For 7 crystals of space group Pm-3m that contain nitrogen, density, net spin moment per atom and lattice parameter a as calculated with PBEsol using Quantum ESPRESSO. Mean atomic mass follows from the formula, not from the calculations.

| crystal | density (g/cm³) | net moment per atom (μB) | mean atomic mass (u) | a (Å) |
|---|---|---|---|---|
| CdCo3N | 9.3 | 0.6 | 60.64 | 3.79 |
| Mn3ZnN | 7.8 | 0.8 | 48.84 | 3.73 |
| GaCo3N | 8.6 | 0.5 | 52.11 | 3.69 |
| Fe3NiN | 7.8 | 1.5 | 48.05 | 3.71 |
| Mn3PdN | 8.3 | 1.7 | 57.05 | 3.85 |
| V3InN4 | 6.9 | 0.5 | 40.46 | 4.26 |
| Co3InN | 9.3 | 0.5 | 61.13 | 3.79 |

Mean net spin moment per atom: 0.5 μB for the 3 crystals that contain cobalt, 1.1 μB for the rest. Here, knowing density says little about net spin moment per atom.